Here are 8 gold vacancies, each with its maximum shift of a host atom, defect formation energy and outward shift of the neighbours. The numbers come from calculations with SevenNet-l3i5, run in SevenNet 0.13.0.

| crystal | crystal structure | defect | max. shift of a host atom (Å) | defect formation energy (eV) | mean outward shift of neighbours (Å) |
|---|---|---|---|---|---|
| MgAu | CsCl type | Au vacancy, cell of 31 atoms | 0.03 | −0.257 | −0.03 |
| CrAuS2 | R-3m | Au vacancy, cell of 27 atoms | 0.13 | 0.208 | −0.06 |
| InAgAu3 | P3m1 | Au vacancy (next to 3 Ag, 6 Au and 2 In), cell of 29 atoms | 0.53 | 0.388 | −0.12 |
| Au | fcc | Au vacancy, cell of 26 atoms | 0.06 | 0.431 | −0.06 |
| LiAuS | Fddd | Au vacancy, cell of 23 atoms | 0.21 | 0.521 | −0.04 |
| Au2PdPt | P2/m | Au vacancy (next to 6 Au, 2 Pd and 4 Pt), cell of 31 atoms | 0.12 | 0.642 | −0.05 |
| CuAuSnBi | P3m1 | Au vacancy, cell of 35 atoms | 0.30 | 0.671 | −0.06 |
| AuPd | R-3m | Au vacancy, +0.8% biaxial strain in the (0001) plane, cell of 31 atoms | 0.08 | 0.745 | −0.05 |

There is no clear link between the maximum shift of a host atom and the defect formation energy in these crystals. Each defect is neutral. Its energy counts atoms as exchanged with the pure elements.